The table lists volume per atom, elastic constant C12 and Poisson's ratio for 10 crystals that contain sodium. All values were calculated at the PET-OMat-S level with UPET 0.3.1.

| crystal | volume per atom (Å³) | C12 (GPa) | Poisson's ratio |
|---|---|---|---|
| NaBiTe2 (P3m1) | 42.0 | 24.23 | 0.39 |
| NaLaSn2S6 (P4/mmm) | 25.3 | 55.13 | 0.36 |
| NaGa2CuTe4 (I-42m) | 31.6 | 29.94 | 0.35 |
| NaZn2AlTe4 (I-42m) | 32.3 | 27.09 | 0.34 |
| NaCu2 (cubic Laves) | 15.7 | 42.35 | 0.29 |
| NaLi2LaP2 (P-3m1) | 19.2 | 26.06 | 0.18 |
| Na4VO4 (I-4) | 18.0 | 27.26 | 0.29 |
| Na4PdPt (R-3m) | 27.0 | 16.17 | 0.34 |
| Na2O (Pn-3m) | 21.5 | 21.33 | 0.23 |
| NaLi7 (Im-3m) | 22.1 | 11.60 | 0.35 |

The volume per atom tends to follow the Poisson's ratio. Higher values of one mostly come with higher values of the other. NaLaSn2S6 breaks the pattern when set beside NaZn2AlTe4. Its Poisson's ratio is higher (0.36 against 0.34). Its volume per atom, however, is smaller (25.3 Å³ against 32.3 Å³). Averaged over the 3 crystals that contain tellurium, the Poisson's ratio is 0.36. For the rest it is 0.29. The highest Poisson's ratio in the table belongs to NaBiTe2, at 0.39. The lowest belongs to NaLi2LaP2, at 0.18.